Calculations with PET-OMat-S in UPET 0.3.1 yield the outward shift of the neighbours and maximum shift of a host atom for 14 point defects in crystals that contain nitrogen. These values make up the table.

\begin{tabular}{lrrrr}
\hline
crystal & crystal structure & defect & mean outward shift of neighbours (Å) & max. shift of a host atom (Å) \\
\hline
AlGaPN & Pmm2 & P vacancy, cell of 31 atoms & -0.212 & 0.42 \\
AlGaIn4N6 & Cm & In vacancy (site 1 of 4), cell of 35 atoms & 0.201 & 0.30 \\
Si2GeSn3N8 & Imm2 & N vacancy (next to 1 Ge, 1 Si and 2 Sn), cell of 27 atoms & 0.024 & 0.29 \\
YAl2InN4 & P3m1 & In vacancy, cell of 31 atoms & 0.142 & 0.17 \\
Al2Ga2AsN3 & P3m1 & Ga-on-As antisite, cell of 32 atoms & -0.022 & 0.13 \\
Y2Sc2AlN5 & Cm & N vacancy (next to 1 Al), cell of 29 atoms & 0.060 & 0.11 \\
Hf3C2N & Immm & N vacancy, cell of 29 atoms & 0.073 & 0.11 \\
ScAlGa2N4 & P3m1 & Ga-on-Sc antisite, cell of 32 atoms & -0.080 & 0.10 \\
HfTi4N5 & C2/m & N vacancy (next to 1 Hf and 5 Ti), cell of 29 atoms & 0.075 & 0.09 \\
ZrHfTiN3 & P3m1 & Ti-on-Hf antisite, cell of 24 atoms & -0.013 & 0.06 \\
Si3N4 & P6\_3/m & N vacancy (site 1 of 2), cell of 41 atoms & -0.046 & 0.06 \\
Al5InN6 & Cm & N vacancy (site 3 of 6), cell of 35 atoms & 0.031 & 0.05 \\
TaNbVN3 & Amm2 & V-on-Nb antisite, cell of 30 atoms & -0.037 & 0.04 \\
TaNb2CN2 & P-6m2 & C vacancy, +1.5\% biaxial strain in the (0001) plane, cell of 23 atoms & 0.022 & 0.02 \\
\hline
\end{tabular}

The maximum shift of a host atom ranges from 0.02 Å for the C vacancy in TaNb2CN2 to 0.42 Å for the P vacancy in AlGaPN. No clear trend links the outward shift of the neighbours to the maximum shift of a host atom here. A mean maximum shift of a host atom of 0.24 Å holds for the 4 crystals that contain gallium. The rest have a mean of 0.10 Å.